# Calculated mean nearest-neighbour distances for crystals of space group R3 that contain selenium

Here are 19 crystals of space group R3 that contain selenium. The columns show mean nearest-neighbour distances. These are calculated values. The method is MACE-MPA-0, and the program is MACE. One column is not computed: the mean atomic mass. It is taken from the formula.

```
crystal      mean nearest-neighbour distance (Å)  mean atomic mass (u)
Pd4Te7Se                                  2.7364                 116.5
PdPt3Te3Se5                               2.6258                 122.4
Sc2AlInSe6                                2.6085                  70.6
AlGaIn2Se6                                2.5912                  80.0
Sc2AlGaSe6                                2.5812                  66.0
ScAl2GaSe6                                2.5610                  64.2
Ag6SbPSe6                                 2.5406                  91.0
VCr2AlSe6                                 2.5327                  65.6
NaLiTa2Se6                                2.5325                  86.6
Al3GaSe6                                  2.5290                  62.4
Al2GaInSe6                                2.5243                  71.2
Li2TaNbSe6                                2.5088                  76.2
MgZn5Se6                                  2.4982                  68.8
Zn3Se2S                                   2.4175                  64.4
Zn6TeSeS4                                 2.3986                  60.6
Pd4Se5S3                                  2.3833                  76.4
Na2Nb2Se3O3                               2.3769                  51.7
Pd4SeS7                                   2.2213                  60.8
MgSeO                                     1.9716                  39.8
```

The top value of the mean nearest-neighbour distance belongs to Pd4Te7Se: 2.7364 Å. The bottom value belongs to MgSeO: 1.9716 Å. The mean atomic mass tends to follow the mean nearest-neighbour distance. Crystals whose mean nearest-neighbour distance is larger mostly have a mean atomic mass that is higher.

An exception is ScAl2GaSe6 compared with Pd4Se5S3. Its mean nearest-neighbour distance is larger: 2.5610 Å versus 2.3833 Å. Its mean atomic mass is lower: 64.2 u versus 76.4 u. A further exception follows. For Sc2AlInSe6, the mean nearest-neighbour distance is 2.6085 Å. For NaLiTa2Se6, it is 2.5325 Å. So Sc2AlInSe6 has the larger mean nearest-neighbour distance. But the mean atomic mass of Sc2AlInSe6 is lower, at 70.6 u against 86.6 u for NaLiTa2Se6. A similar mean nearest-neighbour distance does not mean a similar mean atomic mass. PdPt3Te3Se5 has 2.6258 Å and Sc2AlInSe6 has 2.6085 Å. Yet their mean atomic mass values are 122.4 u and 70.6 u.